We report the effective hole mass and band gap of 13 crystals that contain indium, calculated at the mBJ level with VASP 6.6.1. The crystal structures were relaxed beforehand with PBE. The mean atomic mass is not a calculated result but follows directly from the formula.

```
crystal      structure  hole mass (mₑ)  band gap (eV)  mean atomic mass (u)
AlIn3Sb2P2          Cm             0.2          0.744                 84.61
In6P5N            C222             0.2          0.808                 71.48
In4AsP3             Cc             0.2          1.145                 78.39
InAlN2             R3m             0.6          1.340                 42.45
GaInP2             R3m             0.3          1.502                 61.62
GaInBN3           P3m1             0.6          1.559                 39.56
AlGa4InN6         P3m1             0.8          1.954                 42.06
Y2Sc2AlInN6         C2             0.7          2.028                 41.13
ScIn3O6          P-3m1             2.9          2.733                 48.54
InBiF4            P2_1             2.1          3.697                 66.63
Li2GaInO4       C222_1             2.1          4.278                 32.80
Al3InO6             Cm             3.4          4.915                 29.18
Al3InO6             R3             2.4          5.286                 29.18
```

As a general tendency, the effective hole mass is larger in crystals whose band gap is larger. An exception appears for Li2GaInO4 and ScIn3O6, where Li2GaInO4 has the larger band gap (4.278 eV against 2.733 eV) but a smaller effective hole mass (2.1 mₑ against 2.9 mₑ). On average, the effective hole mass is 2.7 mₑ for the 4 crystals that contain oxygen and 0.6 mₑ for the others.